For 11 crystals that contain ruthenium, Young's modulus and volume per atom as calculated with MACE-MPA-0 using MACE.

| crystal | structure | Young's modulus (GPa) | volume per atom (Å³) |
|---|---|---|---|
| Ni3RuSi2Ge2 | Pm | 179.84 | 13.34 |
| NiRu4Si10 | I4/m | 153.40 | 14.34 |
| TiCo3Ru3Mo | P4mm | 261.70 | 13.08 |
| TiIr2RuO8 | Pmmm | 177.94 | 11.03 |
| TiRu6Mo | P-6m2 | 291.45 | 14.36 |
| Ni6PtRuSi8 | Pm | 189.88 | 12.77 |
| RuGe | P2_13 | 223.84 | 14.63 |
| TiRuMo2N4 | P3m1 | 383.14 | 9.81 |
| Al5CuRu4 | P-6m2 | 191.36 | 13.87 |
| RhRu3 | Cu3Au type | 507.99 | 14.04 |
| Al2RhRu | P4/mmm | 329.87 | 13.55 |

The largest volume per atom belongs to RuGe at 14.63 Å³, the smallest volume per atom to TiRuMo2N4 at 9.81 Å³. Young's modulus shows no clear dependence on volume per atom among these crystals.

Whether each of these crystals can be made is not shown by such calculations, and some are known only on paper.